Below are 11 films that contain oxygen. For each, the electron affinity, ionisation energy and minimum direct gap are given. The values come from PBE+D3 calculations in CP2K. The geometries come from an earlier relaxation with PBEsol.

| crystal | crystal structure | film | electron affinity (eV) | ionisation energy (eV) | minimum direct gap (eV) |
|---|---|---|---|---|---|
| LiAlO2(001) | P4_12_12 | 9.4 Å | 2.6 | 6.4 | 3.86 |
| Li2GeO3(100) | Cmc2_1 | 9.6 Å | 2.5 | 6.3 | 3.80 |
| AlGaO3(100) | C2/m | 5.8 Å | 3.8 | 6.9 | 3.12 |
| Si2N2O(010) | – | 8 Å, N at the surface | 3.5 | 6.6 | 3.12 |
| LaGaO3(001) | Pnma | 5.5 Å | 2.9 | 5.4 | 2.47 |
| SrCa3O4(010) | C2/m | 6.9 Å | 1.3 | 3.5 | 2.23 |
| MgZnO2(010) | Cm | 8.2 Å | 3.7 | 5.8 | 2.05 |
| SnO2(010) | Pbca | 9.7 Å | 6.7 | 8.2 | 1.66 |
| GeSnO4(010) | Cmmm | 13.1 Å | 6.4 | 7.4 | 1.02 |
| Cu2O(111) | Pn-3m | 9.8 Å | 4.3 | 4.9 | 0.55 |
| InCu3O2(0001) | R-3m | 13.0 Å | 4.1 | 4.3 | 0.25 |

The minimum direct gap and the electron affinity tend to move in opposite directions. A larger minimum direct gap usually comes with a smaller electron affinity. Compare SnO2(010) and InCu3O2(0001). The minimum direct gap of SnO2(010) is larger: 1.66 eV against 0.25 eV. But its electron affinity is larger: 6.7 eV against 4.1 eV. The tendency also fails for AlGaO3(100) compared with SrCa3O4(010). AlGaO3(100) has the larger minimum direct gap (3.12 eV against 2.23 eV). Its electron affinity is nevertheless larger (3.8 eV against 1.3 eV). Of all entries, SnO2(010) has the largest electron affinity: 6.7 eV. At the other end is SrCa3O4(010), with 1.3 eV.